We report the elastic constant C11, formation energy and Young's modulus of 6 crystals of three elements, calculated at the PW91 level with GPAW 26.7.0.

```
crystal          C11 (GPa)  formation energy (eV/atom)  Young's modulus (GPa)
ScGaN2 (P4/mmm)     412.62                       -0.91                    334
LaH2F (P6/mmm)      104.32                       -1.68                     60
GaBP2 (P3m1)        197.77                       -0.13                    182
YAlN2 (P4/mmm)      361.77                       -1.06                    320
ScInN2 (P4/mmm)     361.34                       -0.76                    281
ScAlN2 (P4/mmm)     467.63                       -1.43                    402
```

ScAlN2 shows the highest elastic constant C11 of the set (467.63 GPa). At the other end lies LaH2F, with 104.32 GPa. Ordering the crystals by elastic constant C11 gives exactly the same sequence as ordering them by Young's modulus, with no exceptions. Along the series ScAlN2 467.63 GPa, ScGaN2 412.62 GPa, ScInN2 361.34 GPa, in which a single element is replaced by the one below it in its group, the elastic constant C11 decreases at every step.